Calculated minimum direct gap, volume per atom and density of crystals of three elements

This table collects HSE06 results for the minimum direct gap, volume per atom and density of 16 crystals of three elements. I performed the calculations with the unnamed code. The mean atomic mass is taken from the formula of each crystal and does not come from the computations.

| crystal | mean atomic mass (u) | minimum direct gap (eV) | volume per atom (Å³) | density (g/cm³) |
|---|---|---|---|---|
| BeCN2 (I-42d) | 12.26 | 5.2 | 6.02 | 3.383 |
| ZnSiO3 (R-3) | 28.29 | 6.2 | 8.97 | 5.236 |
| ScNbO4 (I4_1/a) | 33.64 | 5.3 | 10.87 | 5.141 |
| ZrTiO4 (Pmc2_1) | 33.85 | 4.7 | 18.52 | 3.034 |
| Ca2SnO4 (Pbam) | 37.55 | 4.6 | 13.01 | 4.792 |
| MgSnO3 (R-3) | 38.20 | 4.8 | 11.25 | 5.639 |
| GaCuO2 (R-3m) | 41.32 | 3.8 | 10.98 | 6.247 |
| SrZrO3 (Imma) | 45.37 | 5.3 | 13.83 | 5.449 |
| SrZnO2 (Pnma) | 46.25 | 3.8 | 13.81 | 5.562 |
| Al2In3N5 (R3m) | 46.85 | 1.3 | 13.39 | 5.809 |
| NbAgN2 (R-3m) | 57.20 | 1.8 | 13.35 | 7.114 |
| SrBi2O6 (P-31m) | 66.84 | 3.1 | 15.93 | 6.967 |
| GaCuSe2 (I-42d) | 72.80 | 1.4 | 22.16 | 5.455 |
| Be4CdTe5 (I-4m2) | 78.65 | 2.5 | 24.60 | 5.309 |
| Al5InSb6 (C222) | 81.69 | 1.8 | 30.21 | 4.491 |
| IrGeP (Pmn2_1) | 98.61 | 1.1 | 15.69 | 10.437 |

Crystals with a higher mean atomic mass tend to have a smaller minimum direct gap. An exception: Be4CdTe5 has a higher mean atomic mass than Al2In3N5 (78.65 u against 46.85 u), yet its minimum direct gap of 2.5 eV is larger than the 1.3 eV of Al2In3N5.

Of all entries, ZnSiO3 has the largest minimum direct gap (6.2 eV) and IrGeP the smallest (1.1 eV). I find a mean minimum direct gap of 4.6 eV for the 9 crystals that contain oxygen, and of 2.2 eV for all others. A nearly identical mean atomic mass (46.25 u for SrZnO2, 46.85 u for Al2In3N5) does not imply a similar minimum direct gap: the values are 3.8 eV and 1.3 eV.